The following table gives calculated values for 6 crystals of space group P4mm that contain silver: the density of states near the Fermi level and lattice parameter a, obtained with LDA in the unnamed plane-wave code.

```
crystal,DOS within 0.2 eV of the Fermi level (states/eV per atom),a (Å)
Cu2Ag2PCl,0.15,4.0370
Zr2InAg,0.83,3.4989
Ti2InAg,1.00,3.2832
Cu2Ag2PI,0.13,3.9518
Cu2Ag2PBr,0.24,3.7190
Hf2InAg,0.68,3.1232
```

With 1.00 states/eV per atom, the density of states near the Fermi level of Ti2InAg is the highest in the table. The density of states near the Fermi level of Cu2Ag2PI, 0.13 states/eV per atom, is the lowest. There is a general trend in the table. When the lattice parameter a is larger, the density of states near the Fermi level is in most cases lower.

An exception can be seen in Cu2Ag2PCl and Cu2Ag2PI. With a lattice parameter a of 4.0370 Å against 3.9518 Å, Cu2Ag2PCl has the larger lattice parameter a, and still its density of states near the Fermi level is higher: 0.15 states/eV per atom against 0.13 states/eV per atom for Cu2Ag2PI. Among the crystals, 3 contain indium. Their mean density of states near the Fermi level is 0.84 states/eV per atom, while the other crystals have a mean of 0.17 states/eV per atom.